# Calculated bulk modulus, density and minimum optical phonon frequency for crystals of space group R3m that contain sulfur

Calculated values only: bulk modulus, density and minimum optical phonon frequency of 12 crystals of space group R3m that contain sulfur, obtained with UPET at the PET-MAD-S 1.6 level. Unlike the other columns, the mean atomic mass needs no calculation, only the formula.

```
crystal      mean atomic mass (u)  bulk modulus (GPa)  density (g/cm³)  min. optical phonon at Γ (cm⁻¹)
Mg5SeS4                      32.9                  55            2.333                            44.81
Mg2Zn3SeS4                   45.2                  65            3.497                            39.48
Mg2Zn3Se2S3                  49.9                  61            3.749                            36.80
Be4CdSe2S3                   40.3                  76            3.821                            45.75
Zn4CdS5                      53.4                  70            4.294                            36.07
Zn3Cd2Se2S3                  67.5                  61            4.864                            29.58
Zn4HgS5                      62.2                  70            4.979                            24.95
CuGeAsS                      60.8                  69            4.990                            63.48
Zn5Te2Se2S                   77.2                  57            5.268                            34.15
Cd5Te2Se2S                  100.7                  44            5.481                            23.91
Sn2Pb3SeS4                  106.6                  54            6.676                            12.69
Hg5Te2Se2S                  144.8                  43            7.686                            15.26
```

The minimum optical phonon frequency ranges from 12.69 cm⁻¹ for Sn2Pb3SeS4 to 63.48 cm⁻¹ for CuGeAsS. A higher mean atomic mass tends to come with a lower minimum optical phonon frequency in this set. Compare CuGeAsS with Mg2Zn3SeS4. The mean atomic mass of CuGeAsS is 60.8 u, that of Mg2Zn3SeS4 45.2 u, and yet the minimum optical phonon frequency of CuGeAsS (63.48 cm⁻¹) is higher than that of Mg2Zn3SeS4 (39.48 cm⁻¹). Each step down the group decreases the minimum optical phonon frequency, as the series shows: Zn5Te2Se2S 34.15 cm⁻¹, Cd5Te2Se2S 23.91 cm⁻¹, Hg5Te2Se2S 15.26 cm⁻¹.